### Calculated band gap and volume per atom of crystals that contain magnesium

Below are calculated values for 15 crystals that contain magnesium. The table gives the band gap and volume per atom, computed with vdW-DF-cx in SIESTA 5.4.2.

\begin{tabular}{lrr}
\hline
crystal & band gap (eV) & volume per atom (Å³) \\
\hline
Mg2Cd3Te4Se (R3m) & 0.71 & 32.740 \\
Mg4Te3Se (P3m1) & 2.19 & 32.175 \\
Mg2TeSe (I-42d) & 2.51 & 30.323 \\
Mg3Sb2As4 (P-43m) & 0.00 & 28.767 \\
MgPbS2 (R3m) & 1.26 & 28.669 \\
Ca2MgS3 (Cc) & 3.59 & 28.120 \\
MgCd2SeS2 (P3m1) & 1.51 & 25.942 \\
MgZn3Se4 (P3m1) & 1.51 & 24.387 \\
Mg2HfGeSe6 (R3) & 0.00 & 23.887 \\
Mg2TiGeSe6 (R3) & 0.00 & 23.028 \\
MgBe3Te2S2 (R3m) & 1.89 & 20.538 \\
Mg5Zn2S7 (Immm) & 0.99 & 17.589 \\
MgF2 (P6\_3/mmc) & 5.53 & 13.760 \\
MgIr2Si (Heusler) & 0.00 & 13.518 \\
Mg4SiSnO8 (F-43m) & 2.88 & 10.732 \\
\hline
\end{tabular}

The data give no clear trend between the band gap and the volume per atom.

The calculations give no answer on whether all these crystals can be made. Some of them are only hypothetical.